Sheets that contain selenium: density of states near the Fermi level and mean nearest-neighbour distance

Calculated values of density of states near the Fermi level and mean nearest-neighbour distance are tabulated for 9 sheets that contain selenium. The method is optB88-vdW and the program CP2K.

```
crystal     DOS within 0.2 eV of the Fermi level (states/eV per atom)  mean nearest-neighbour distance (Å)
NbSe2                                                             0.9                                2.628
HfWSe4                                                            0.6                                2.603
TiWSe4                                                            0.5                                2.562
TaRe2SeS5                                                         0.4                                2.420
TaMo2SeS5                                                         0.3                                2.447
TaW2SeS5                                                          0.3                                2.444
ZrSnSe4                                                           0.2                                2.735
TiSeS                                                             0.2                                2.474
Zr3Te2Se3S                                                        0.2                                2.706
```

The mean density of states near the Fermi level is 0.3 states/eV per atom over the 5 crystals that contain sulfur and 0.6 states/eV per atom over the remainder. No consistent trend connects the density of states near the Fermi level with the mean nearest-neighbour distance in the table.